**Calculated band gaps of crystals that contain oxygen**

We calculated the band gaps of 11 crystals that contain oxygen. The method was PBE+rVV10L, and the program was VASP 6.6.1. The atomic positions and cells had been relaxed with r2SCAN before these runs. The calculations do not give the mean atomic mass. We obtain it from the formula.

<table>
<tr><th>crystal</th><th>mean atomic mass (u)</th><th>band gap (eV)</th></tr>
<tr><td>MgZnO2 (R-3m)</td><td>30.4</td><td>2.25</td></tr>
<tr><td>ScZn3InO6 (R3m)</td><td>41.1</td><td>1.32</td></tr>
<tr><td>TiCd2SnO6 (R3)</td><td>48.7</td><td>2.19</td></tr>
<tr><td>SrNb2SnO6 (P4/mmm)</td><td>48.8</td><td>0.00</td></tr>
<tr><td>BaSrNb2O6 (P4/mmm)</td><td>50.7</td><td>0.00</td></tr>
<tr><td>ZnSnO2 (R-3m)</td><td>54.0</td><td>0.00</td></tr>
<tr><td>VAg3O4 (I-42m)</td><td>54.8</td><td>0.45</td></tr>
<tr><td>LaNbAlPbO6 (F-43m)</td><td>56.2</td><td>0.00</td></tr>
<tr><td>Sr2HfSnO6 (Fm-3m)</td><td>56.8</td><td>4.02</td></tr>
<tr><td>PbSO3 (P2_1/m)</td><td>57.5</td><td>3.29</td></tr>
<tr><td>Ta2O5 (Cmmm)</td><td>63.1</td><td>2.20</td></tr>
</table>

Compare LaNbAlPbO6 with Sr2HfSnO6. Their mean atomic mass is close, 56.2 u and 56.8 u. But the band gap is 0.00 eV for LaNbAlPbO6 and 4.02 eV for Sr2HfSnO6. No clear pattern connects the mean atomic mass with the band gap in this table. The band gap averages 0.00 eV over the 3 crystals that contain niobium. Over the other crystals it averages 1.97 eV.